This table holds the formation energy and band gap for 11 crystals of space group R-3m that contain fluorine. None of it is measured: the numbers were computed with PBEsol, using VASP. We list the mean atomic mass for reference only, since it comes from the formula and not from the calculations.

<table>
<tr><th>crystal</th><th>formation energy (eV/atom)</th><th>band gap (eV)</th><th>mean atomic mass (u)</th></tr>
<tr><td>RbYF4</td><td>−3.71</td><td>7.0</td><td>42</td></tr>
<tr><td>SrCaF4</td><td>−3.95</td><td>6.8</td><td>34</td></tr>
<tr><td>BaSr3F8</td><td>−3.93</td><td>6.7</td><td>46</td></tr>
<tr><td>K2Na3F5</td><td>−2.69</td><td>6.0</td><td>24</td></tr>
<tr><td>LiScF4</td><td>−3.53</td><td>6.0</td><td>21</td></tr>
<tr><td>Na4TiSiF12</td><td>−3.08</td><td>5.0</td><td>22</td></tr>
<tr><td>LaY2H6F3</td><td>−1.69</td><td>1.7</td><td>32</td></tr>
<tr><td>Ga2SbF</td><td>−0.63</td><td>0.0</td><td>70</td></tr>
<tr><td>Rb4AsF</td><td>−0.94</td><td>0.0</td><td>73</td></tr>
<tr><td>Zr2HfWF12</td><td>−2.94</td><td>0.0</td><td>48</td></tr>
<tr><td>La2CF</td><td>−1.50</td><td>0.0</td><td>77</td></tr>
</table>

On the whole, the band gap goes down as the formation energy goes up. Expect some exceptions. An exception to watch for is LaY2H6F3. Its formation energy of −1.69 eV/atom is above the −2.94 eV/atom of Zr2HfWF12, and still its band gap (1.7 eV) is larger than that of Zr2HfWF12 (0.0 eV). These results do not show whether all the crystals here can be made. Some of them exist only on paper.